Here we look at 13 crystals that contain hafnium. For each one, the mean nearest-neighbour distance and minimum direct gap were calculated with r2SCAN, using VASP 6.6.1.

```
crystal              mean nearest-neighbour distance (Å)  minimum direct gap (eV)
HfSi2GeO8 (P3m1)                                    1.65                     4.78
HfSiO4 (Imm2)                                       1.69                     5.40
ZrHfSi2O8 (P422)                                    1.75                     3.94
HfSi2GeO8 (Immm)                                    1.82                     3.28
Hf3SiO8 (P-43m)                                     1.89                     4.87
ZrHf2SnO8 (I-42m)                                   2.03                     4.51
HfSnO4 (P4/nbm)                                     2.03                     3.72
HfTi2Pb3O9 (P-3m1)                                  2.10                     2.61
CaSc2HfO6 (P4/mmm)                                  2.12                     2.07
HfCd4SnO8 (P2/m)                                    2.13                     1.53
HfPbO3 (P4mm)                                       2.14                     3.08
Ba2HfO4 (I4/mmm)                                    2.26                     4.01
HfCd2Cu4SnS8 (Amm2)                                 2.36                     0.73
```

The largest mean nearest-neighbour distance in this table is that of HfCd2Cu4SnS8, 2.36 Å, while the smallest is that of HfSi2GeO8 (P3m1), 1.65 Å. There is a tendency here: the larger the mean nearest-neighbour distance, the smaller the minimum direct gap. It does not hold for every pair. Not every pair follows this. The minimum direct gap of Ba2HfO4 (4.01 eV) is larger than that of HfTi2Pb3O9 (2.61 eV), even though Ba2HfO4 has a larger mean nearest-neighbour distance, 2.26 Å against 2.10 Å.